Films with (100) faces: mean nearest-neighbour distance and work function

Each row of the table is one of 9 films with (100) faces. The columns hold mean nearest-neighbour distance and work function. These were obtained from calculations with PBE in VASP.

| crystal | crystal structure | film | mean nearest-neighbour distance (Å) | work function (eV) |
|---|---|---|---|---|
| CoNiSi2(100) | P2_1 | 13.4 Å | 2.2850 | 4.9 |
| ScNi2Si2(100) | I4/mmm | 5.7 Å | 2.3565 | 4.4 |
| BaNi2P2(100) | I4/mmm | 7.9 Å | 2.4238 | 3.8 |
| YNi2B2C(100) | I4/mmm | 3.5 Å | 1.8092 | 4.3 |
| OsB2(100) | Pmmn | 4.3 Å | 1.8803 | 5.0 |
| CoNiSi4(100) | P4/nmm | 7.6 Å | 2.3159 | 4.9 |
| TiNb(100) | Cmmm | 8.2 Å | 2.7400 | 3.5 |
| MgAl2(100) | Cmcm | 4.2 Å | 2.8794 | 3.9 |
| Nb2Mo3(100) | C2/m | 19.6 Å | 2.6880 | 4.0 |

The largest work function in the table is that of OsB2(100), 5.0 eV. The smallest is that of TiNb(100), 3.5 eV. The work function and the mean nearest-neighbour distance mostly move in opposite directions. Where the work function is larger, the mean nearest-neighbour distance is usually smaller. Compare CoNiSi4(100) with YNi2B2C(100). The work function is 4.9 eV for CoNiSi4(100) and 4.3 eV for YNi2B2C(100), so it is larger for CoNiSi4(100). The mean nearest-neighbour distance is 2.3159 Å for CoNiSi4(100) and 1.8092 Å for YNi2B2C(100), which is larger for CoNiSi4(100). Of the crystals in the table, 3 contain silicon. Their mean work function is 4.7 eV. For the rest the mean is 4.1 eV.